Below are calculated values of the formation energy and volume per atom for 14 crystals that contain oxygen. The method is r2SCAN+rVV10, and the program is the unnamed code.

| crystal | structure | formation energy (eV/atom) | volume per atom (Å³) |
|---|---|---|---|
| MgGeSn4O6 | Pmm2 | -1.542 | 16.54 |
| Ge2Sb2O5 | P-3m1 | -0.704 | 14.43 |
| PdIClO8 | R3 | 0.028 | 14.23 |
| CaCrO4 | I4_1/amd | -2.564 | 13.43 |
| Zn2Sn3O5 | R-3m | -1.008 | 13.10 |
| CsRbK2Nb4O12 | I4/mmm | -2.736 | 13.08 |
| ZrTiO4 | Pmma | -3.529 | 12.79 |
| Ca3MgO4 | P4/mmm | -3.126 | 12.72 |
| BaSrTi2O6 | Pmm2 | -3.516 | 12.30 |
| GeSnO3 | R32 | -1.311 | 12.29 |
| MgZnO2 | Pmn2_1 | -2.278 | 11.72 |
| Al2Ge2O5 | P-3m1 | -1.868 | 10.84 |
| NiPtO4 | P-3m1 | -0.663 | 10.62 |
| ZnSiO3 | R-3 | -2.440 | 8.90 |

The formation energy does not follow the volume per atom in any clear way in this table. The mean volume per atom is 11.24 Å³ for the 3 crystals that contain zinc. It is 13.02 Å³ for the remaining crystals. The volume per atom of MgGeSn4O6 is 16.54 Å³, the largest in the table. The volume per atom of ZnSiO3 is 8.90 Å³, the smallest. The volume per atom is almost equal for Zn2Sn3O5 (13.10 Å³) and CsRbK2Nb4O12 (13.08 Å³). The formation energy, however, is -1.008 eV/atom for Zn2Sn3O5 and -2.736 eV/atom for CsRbK2Nb4O12.